Table of outward shift of the neighbours, defect formation energy and maximum shift of a host atom across point defects in crystals that contain phosphorus

For 14 point defects in crystals that contain phosphorus we calculated the outward shift of the neighbours, defect formation energy and maximum shift of a host atom with PBEsol, using the unnamed code. The results are collected in the table below.

| crystal | crystal structure | defect | mean outward shift of neighbours (Å) | defect formation energy (eV) | max. shift of a host atom (Å) |
|---|---|---|---|---|---|
| NiAsP | Pca2_1 | P vacancy, cell of 23 atoms | -0.222 | 2.3 | 1.0 |
| AlPO4 | I-4 | P vacancy, −1.5% biaxial strain in the (001) plane, cell of 47 atoms | -0.216 | 17.0 | 0.7 |
| Cd2Sn2Sb3P | C2 | P vacancy, cell of 31 atoms | -0.451 | 1.3 | 0.7 |
| Ga5InP6 | Cm | P vacancy (site 4 of 4), cell of 35 atoms | -0.140 | 3.5 | 0.5 |
| In4AsP3 | P3m1 | In vacancy (site 4 of 4), cell of 31 atoms | -0.257 | 3.8 | 0.5 |
| Al4AsP3 | Amm2 | P vacancy (site 2 of 2), cell of 31 atoms | -0.144 | 4.1 | 0.4 |
| RuP4 | P-1 | Ru-on-P antisite (site 1 of 6), cell of 30 atoms | 0.013 | 5.2 | 0.3 |
| Mg2AlInP2O10 | P2_1 | O vacancy (site 5 of 10), cell of 31 atoms | -0.232 | 5.0 | 0.3 |
| SrPt3P | P4/nmm | Sr vacancy, cell of 29 atoms | -0.052 | 4.0 | 0.2 |
| Ca3Zn2Cu2P4 | P-3m1 | Ca-on-Zn antisite, cell of 44 atoms | 0.156 | -0.1 | 0.2 |
| Ti3Mo3P4C2 | P-3m1 | P-on-C antisite, cell of 48 atoms | 0.141 | -0.9 | 0.2 |
| TaNbP2 | Pc | P vacancy (site 1 of 2), cell of 31 atoms | 0.007 | 4.6 | 0.0 |
| GaInAsP | Pmm2 | Ga-on-As antisite (next to 4 Ga), cell of 24 atoms | 0.015 | 2.0 | 0.0 |
| AlP | zinc blende | P-on-Al antisite, cell of 54 atoms | 0.012 | 1.7 | 0.0 |

- Sorting by maximum shift of a host atom and by outward shift of the neighbours gives broadly opposite orders, since crystals with a larger maximum shift of a host atom tend to have a smaller outward shift of the neighbours.
- When the P vacancy in Ga5InP6 and the O vacancy in Mg2AlInP2O10 are compared, the tendency is reversed: the P vacancy in Ga5InP6 has the larger maximum shift of a host atom, 0.5 Å against 0.3 Å, yet its outward shift of the neighbours is larger, -0.140 Å against -0.232 Å.
- The outward shift of the neighbours spans a range from -0.451 Å for the P vacancy in Cd2Sn2Sb3P up to 0.156 Å for the Ca-on-Zn antisite in Ca3Zn2Cu2P4.

The pure elements serve as the source and sink for exchanged atoms, and all defects are neutral.